Crystals of space group Imm2 that contain phosphorus: Debye temperature, estimated Vickers hardness and density

The Debye temperature, estimated Vickers hardness and density shown here for 9 crystals of space group Imm2 that contain phosphorus are calculated values. VASP was used, with PBEsol as the method. Not all of these crystals are necessarily possible to make. Calculations of this kind cannot show this, and some of the crystals exist only on paper.

| crystal | elastic Debye temperature (K) | estimated Vickers hardness (GPa) | density (g/cm³) |
|---|---|---|---|
| In3Sb2P | 218.8 | 3.56 | 5.48 |
| Ga3Sb2P | 296.5 | 5.54 | 5.27 |
| Ga3SbAsP | 322.7 | 6.07 | 5.12 |
| Ga5As4P | 350.1 | 6.82 | 5.10 |
| GaIn2AsP2 | 306.5 | 5.37 | 4.95 |
| Ga2InP3 | 376.7 | 6.74 | 4.42 |
| AlGa2As2P | 375.4 | 6.68 | 4.39 |
| AlGa2AsP2 | 413.1 | 7.17 | 3.99 |
| Al2InAsP2 | 377.4 | 5.83 | 3.71 |

Of all crystals in the table, Al2InAsP2 has the lowest density (3.71 g/cm³) and In3Sb2P the highest (5.48 g/cm³). In general, the density is lower where the Debye temperature is higher.

Ga3SbAsP and GaIn2AsP2 go against this. Although the Debye temperature of Ga3SbAsP (322.7 K) is higher than that of GaIn2AsP2 (306.5 K), a higher density is obtained for Ga3SbAsP: 5.12 g/cm³ against 4.95 g/cm³. Among the listed crystals, 3 contain aluminium. Their mean density is 4.03 g/cm³, against 5.06 g/cm³ for the others.